Substitution energy and maximum gap near the Fermi level across a set of sulfur-doped crystals

Using Quantum ESPRESSO with PBEsol, the substitution energy and maximum gap near the Fermi level were calculated for 10 sulfur-doped crystals, and the results are collected in the table below.

```
crystal,crystal structure,defect,substitution energy (eV),max. gap near the Fermi level (eV)
Ba2Bi2Se3O2,C2/m,"S-doped, cell of 27 atoms",0.0,1.3
Al6SbAsP4,Cm,"S-doped, cell of 36 atoms",0.2,0.9
Al2GaIn2P5,R3m,"S-doped, cell of 30 atoms",0.3,0.7
NaAgCl2,P4/mmm,"S-doped, cell of 32 atoms",1.6,1.3
B5As2P3,Imm2,"S-doped, cell of 30 atoms",1.7,0.8
Cs2PdBr4,P4/mmm,"S-doped, cell of 28 atoms",2.1,0.7
GaN,wurtzite,"S-doped, cell of 36 atoms",2.3,1.7
Rb2ICl,P4/mmm,"S-doped, cell of 32 atoms",3.2,3.0
TiSi5N8,Pm,"S-doped, cell of 28 atoms",3.3,2.1
LiHF2,R-3m,"S-doped, cell of 32 atoms",6.4,4.6
```

Looking at the substitution energy, the two ends of the range are S-doped LiHF2 with 6.4 eV and S-doped Ba2Bi2Se3O2 with 0.0 eV. There is a general tendency for the maximum gap near the Fermi level and the substitution energy to rise together, so a larger maximum gap near the Fermi level usually comes with a higher substitution energy. S-doped Ba2Bi2Se3O2 and S-doped Cs2PdBr4 go against this tendency. S-doped Ba2Bi2Se3O2 has the larger maximum gap near the Fermi level of the two (1.3 eV against 0.7 eV), but its substitution energy (0.0 eV) is lower than that of S-doped Cs2PdBr4 (2.1 eV). A mean substitution energy of 0.7 eV is found for the 3 crystals that contain phosphorus, while the other crystals have a mean of 2.7 eV.

The defect energies are for neutral defects, with atoms exchanged with the pure elements.